The table lists the Young's modulus and elastic constant C33 of 12 crystals of space group R3m, calculated with MACE-MPA-0 in MACE.

| crystal | Young's modulus (GPa) | C33 (GPa) |
|---|---|---|
| Ge4TeSe3 | 38.9 | 35.98 |
| ScAlGa2N4 | 296.8 | 449.91 |
| Sc2Hf3C4N | 361.2 | 405.48 |
| ScAlIn2N4 | 261.8 | 374.24 |
| ZnIrAs2 | 21.0 | 101.57 |
| Li3Ag2BrCl4 | 14.8 | 46.67 |
| HfTi4Nb2N7 | 346.8 | 393.75 |
| CoNiRu2Si8 | 57.4 | 230.10 |
| SiGe6Sn3 | 65.8 | 103.75 |
| Zn3Hg2Se4S | 50.9 | 98.84 |
| LiInAsCl | 37.0 | 48.04 |
| GaIn4As2P3 | 67.3 | 111.97 |

Of all entries, Sc2Hf3C4N reaches the highest Young's modulus (361.2 GPa), while Li3Ag2BrCl4 shows the lowest (14.8 GPa). In general, the elastic constant C33 rises with the Young's modulus, although not in every case. The tendency does not hold between Ge4TeSe3 and ZnIrAs2: the Young's modulus is 38.9 GPa for Ge4TeSe3 and 21.0 GPa for ZnIrAs2, but the elastic constant C33 is 35.98 GPa for Ge4TeSe3 and 101.57 GPa for ZnIrAs2, so Ge4TeSe3 has the lower elastic constant C33. For the 4 crystals that contain nitrogen, the mean Young's modulus comes to 316.6 GPa. The remaining crystals average 44.1 GPa.

Whether each of these crystals can actually be made lies outside what such calculations show, and some exist only on paper.